Results for crystals that contain lithium: elastic constant C11 and volume per atom

The table lists 9 crystals that contain lithium with their elastic constant C11 and volume per atom. All values were calculated with PBE+D3(BJ) in GPAW 26.7.0.

| crystal | structure | C11 (GPa) | volume per atom (Å³) |
|---|---|---|---|
| LiI | rock salt | 47.81 | 25.21 |
| LiBr | rock salt | 58.63 | 19.52 |
| Li2Be2SeC | P4mm | 234.73 | 10.70 |
| LiCl | rock salt | 73.14 | 15.94 |
| Li5GaTeN2 | P4/mmm | 75.51 | 15.13 |
| BaLiBi | P-62m | 41.87 | 32.52 |
| LiBeP | P4/nmm | 196.12 | 12.31 |
| LiAlI4 | P-4m2 | 23.11 | 33.25 |
| Li2Be2CS | P4mm | 250.12 | 9.86 |

Ranking the crystals by elastic constant C11 gives the same list as ranking them by volume per atom, read backwards. The mean elastic constant C11 is 226.99 GPa for the 3 crystals that contain beryllium, and 53.34 GPa for the others.